Maximum zone-centre phonon frequency without LO shift, mean nearest-neighbour distance and minimum optical phonon frequency for a set of crystals that contain indium

We start with a table of 11 crystals that contain indium. Its columns show the maximum zone-centre phonon frequency without LO shift, mean nearest-neighbour distance and minimum optical phonon frequency, each calculated with SevenNet at the SevenNet-0 level.

\begin{tabular}{lrrrr}
\hline
crystal & structure & max. phonon at Γ, no LO shift (cm⁻¹) & mean nearest-neighbour distance (Å) & min. optical phonon at Γ (cm⁻¹) \\
\hline
In3As2P & C222\_1 & 292.90 & 2.613 & 53 \\
In2CuAg4Pd & Pmm2 & 155.73 & 2.855 & 43 \\
Zr3AlIn2 & P4/mmm & 275.89 & 3.033 & 62 \\
In3TlP4 & P3m1 & 321.68 & 2.575 & 36 \\
NaInS & P4/mmm & 170.82 & 2.708 & -61 \\
LiIn2Ru & Heusler & 238.95 & 2.832 & 94 \\
YSc2In2N5 & Imm2 & 538.39 & 2.305 & 102 \\
InCuO & Aem2 & 674.26 & 1.998 & -32 \\
In2SiGeO7 & Pm & 953.89 & 1.773 & -37 \\
ScAl2InO6 & R3 & 665.49 & 1.937 & 160 \\
InSbOF5 & C2/m & 649.72 & 2.000 & 29 \\
\hline
\end{tabular}

The largest mean nearest-neighbour distance in this table is that of Zr3AlIn2, 3.033 Å, while the smallest is that of In2SiGeO7, 1.773 Å. The mean nearest-neighbour distance and the maximum zone-centre phonon frequency without LO shift tend to move in opposite directions in this table, although not without exception. Compared with NaInS, Zr3AlIn2 has the larger mean nearest-neighbour distance (3.033 Å against 2.708 Å), yet its maximum zone-centre phonon frequency without LO shift of 275.89 cm⁻¹ is higher than the 170.82 cm⁻¹ of NaInS.

When a phonon frequency in this table is negative, it should be read as imaginary. A beginner can take this as a simple rule: an imaginary frequency means the structure is not stable in the form shown.